Computed work function and density of states near the Fermi level of selected films with (10-10) faces that contain lead

The work function and density of states near the Fermi level shown for the following 8 films with (10-10) faces that contain lead were obtained by calculation, with PBE as the method and GPAW 26.7.0 as the code.

| crystal | crystal structure | film | work function (eV) | DOS within 0.2 eV of the Fermi level (states/eV per atom) |
|---|---|---|---|---|
| YSc3Pb2(10-10) | – | 9 Å, Y at the surface | 3.1 | 1.57 |
| Sc2Pb(10-10) | – | 9 Å, Sc at the surface | 3.6 | 1.64 |
| Pt3PbSb2(10-10) | – | 11 Å, Pb at the surface | 3.9 | 0.48 |
| Sc3HfPb2(10-10) | – | 9 Å, Hf at the surface | 3.9 | 1.56 |
| PtPb(10-10) | NiAs type | 3.8 Å | 4.1 | 0.69 |
| GePb2C(10-10) | P6_3mc | 3.6 Å | 4.2 | 0.18 |
| Fe3Si2Pb(10-10) | – | 7 Å, Pb at the surface | 4.3 | 0.99 |
| SiPb(10-10) | wurtzite | 7.7 Å | 4.4 | 0.13 |

On the whole, the density of states near the Fermi level and the work function move in opposite directions: a higher density of states near the Fermi level mostly goes with a smaller work function. The trend does not hold for Fe3Si2Pb(10-10) and Pt3PbSb2(10-10). Although Fe3Si2Pb(10-10) has a higher density of states near the Fermi level (0.99 states/eV per atom versus 0.48 states/eV per atom), its work function is larger, at 4.3 eV compared with 3.9 eV. For YSc3Pb2(10-10) and Sc3HfPb2(10-10), the density of states near the Fermi level is almost the same (1.57 states/eV per atom against 1.56 states/eV per atom), whereas the work function differs clearly (3.1 eV against 3.9 eV).